Set: 8 crystals of two elements. Quantities: band gap and bulk modulus. Source: LDA calculations in the unnamed plane-wave code. Mean atomic mass comes from the formula, not from the calculations.

```
crystal  structure  band gap (eV)  bulk modulus (GPa)  mean atomic mass (u)
SiS2          Ibam           2.46                  12                  30.7
LiBr        P6_3mc           4.82                  24                  43.4
MgSe         F-43m           2.55                  51                  51.6
LiF         P6_3mc           7.83                  62                  13.0
YSi2     AlB2 type           0.00                  95                  48.4
BN              Cm           1.38                 183                  12.4
HoPt2        Fd-3m           0.00                 187                 185.0
TaAs        I4_1md           0.00                 198                 127.9
```

Of all entries, TaAs shows the highest bulk modulus, 198 GPa. At the other end is SiS2, with 12 GPa. A larger band gap usually goes with a lower bulk modulus in this table. Compare LiF and SiS2. LiF has the larger band gap, 7.83 eV against 2.46 eV. Its bulk modulus, 62 GPa, is still higher than the 12 GPa of SiS2.

Band gaps from LDA tend to be smaller than measured band gaps.